Results for crystals of space group Amm2 that contain sulfur: Debye temperature, lattice parameter b and longitudinal speed of sound

We start with 8 crystals of space group Amm2 that contain sulfur. Their Debye temperature, lattice parameter b and longitudinal speed of sound were calculated with Stillinger-Weber in LAMMPS, and the table shows the results.

| crystal | elastic Debye temperature (K) | b (Å) | longitudinal speed of sound (km/s) |
|---|---|---|---|
| ZnCd3Te3S | 212.1 | 8.784 | 3.8 |
| Cd4TeSeS2 | 263.2 | 8.563 | 4.2 |
| Hg4TeSeS2 | 169.9 | 8.560 | 3.2 |
| CdHg3SeS3 | 215.5 | 8.336 | 3.7 |
| Zn2Cd2TeSeS2 | 287.1 | 8.255 | 4.6 |
| Zn4Te2SeS | 286.3 | 8.228 | 4.9 |
| ZnCd2HgS4 | 284.3 | 8.135 | 4.5 |
| Zn4TeSeS2 | 317.7 | 8.027 | 5.2 |

Of all the crystals in the table, ZnCd3Te3S has the largest lattice parameter b, at 8.784 Å, and Zn4TeSeS2 the smallest lattice parameter b, at 8.027 Å. As a rule, though not without exceptions, the crystals whose Debye temperature is higher have a smaller lattice parameter b. Zn2Cd2TeSeS2 and ZnCd2HgS4 are an example that does not fit. Although the Debye temperature of Zn2Cd2TeSeS2 is higher (287.1 K, versus 284.3 K for ZnCd2HgS4), its lattice parameter b is larger (8.255 Å, versus 8.135 Å). Compare Zn4TeSeS2 8.027 Å, Cd4TeSeS2 8.563 Å, Hg4TeSeS2 8.560 Å. These crystals differ in one element only, taken from successive periods of the same group, yet the lattice parameter b does not move steadily one way.